Below are 12 crystals that contain aluminium. Their volume per atom and minimum direct gap were computed at the SCAN level with VASP 6.6.1. One column is not a calculated result. The mean atomic mass follows from the formula of each crystal.

| crystal | volume per atom (Å³) | minimum direct gap (eV) | mean atomic mass (u) |
|---|---|---|---|
| Al6As3P2N (P3m1) | 19.75 | 0.54 | 38.55 |
| Al3P2N (P3m1) | 16.78 | 0.56 | 26.15 |
| GaAlSb2 (P-4m2) | 29.04 | 0.64 | 85.06 |
| AlInAsP (P3m1) | 24.08 | 1.24 | 61.92 |
| Al2BP3 (P3m1) | 17.49 | 1.63 | 26.28 |
| InAlN2 (R-3m) | 10.39 | 2.85 | 42.45 |
| LuAlO3 (R3m) | 11.26 | 4.47 | 49.99 |
| GaAl3N4 (R-3m) | 8.48 | 4.59 | 25.84 |
| LuYAl2O6 (P-3m1) | 11.47 | 4.60 | 41.38 |
| AlN (wurtzite) | 10.35 | 4.95 | 20.49 |
| Al2O3 (R3m) | 8.97 | 5.07 | 20.39 |
| AlHO2 (Pa-3) | 6.67 | 6.52 | 15.00 |

There is a general trend between the volume per atom and the minimum direct gap. It is not strict, but a larger volume per atom mostly means a smaller minimum direct gap. GaAlSb2 and Al6As3P2N run against this tendency. Although GaAlSb2 has the larger volume per atom (29.04 Å³, compared with 19.75 Å³ for Al6As3P2N), its minimum direct gap of 0.64 eV is larger than the 0.54 eV of Al6As3P2N.

These results do not show which crystals can actually be made. Some of the crystals are known only from calculations.